### Computed values of density of states near the Fermi level and mean nearest-neighbour distance for crystals that contain titanium

The table lists the density of states near the Fermi level and mean nearest-neighbour distance of 15 crystals that contain titanium, calculated with SOGGA in VASP.

| crystal | structure | DOS within 0.2 eV of the Fermi level (states/eV per atom) | mean nearest-neighbour distance (Å) |
|---|---|---|---|
| TiPd | Pmma | 1.176 | 2.700 |
| BaTiSe3 | P4mm | 0.322 | 2.649 |
| TiCu | P4/nmm | 0.600 | 2.559 |
| TiPdGe | P-62m | 0.542 | 2.543 |
| TiVAs | P4/nmm | 0.626 | 2.541 |
| TiRuGe | P-62m | 0.640 | 2.510 |
| TiSi | Cmcm | 0.374 | 2.451 |
| Ti6AlSnC2 | Fm-3m | 0.685 | 2.253 |
| TiTa3C4 | Pmmm | 0.330 | 2.188 |
| HfTiCN | P4mm | 0.248 | 2.174 |
| TiNbCN | P4mm | 0.379 | 2.149 |
| TiMoCN | P4mm | 0.516 | 2.111 |
| TiVCN | P4mm | 0.525 | 2.057 |
| Ti4CN2 | I-4m2 | 0.648 | 2.056 |
| TiVN | P4/nmm | 0.466 | 1.968 |

Between density of states near the Fermi level and mean nearest-neighbour distance, the values in the table reveal no clear connection. With 1.176 states/eV per atom, TiPd has the highest density of states near the Fermi level of all, while the density of states near the Fermi level of HfTiCN, 0.248 states/eV per atom, is the lowest in the table.